## Table of gap between filled and empty levels and change in volume per atom, point defects in crystals that contain caesium

The table lists the gap between filled and empty levels and change in volume per atom of 8 point defects in crystals that contain caesium. All values were calculated with PBE in GPAW 26.7.0.

| crystal | crystal structure | defect | gap between filled and empty levels (eV) | change in volume (%) |
|---|---|---|---|---|
| CsK5Cl6 | C2/m | 8.33% Te | 0.21 | 3.617 |
| CsCdF3 | cubic perovskite | Hg-doped, cell of 40 atoms | 2.60 | 1.058 |
| CsI3 | Pnma | 8.33% Te | 0.18 | 0.605 |
| CsRbCl2O6 | R3m | Br-doped, cell of 30 atoms | 4.59 | 0.516 |
| CsMnI3 | P6_3/mmc | Sr-doped, cell of 30 atoms | 0.00 | 0.234 |
| CsK3Br4 | Im-3m | 25% Se | 0.00 | -0.641 |
| Cs2TeCl6 | Fm-3m | Ba-doped, cell of 36 atoms | 0.00 | -4.020 |
| CsPbI3 | I4/mcm | 16.7% S | 0.00 | -8.406 |

In most cases, where the change in volume per atom is larger, the gap between filled and empty levels is larger. CsK5Cl6 with 8.33% Te goes against this. Its change in volume per atom is larger than that of Br-doped CsRbCl2O6 (3.617 % against 0.516 %). Yet its gap between filled and empty levels is smaller (0.21 eV against 4.59 eV).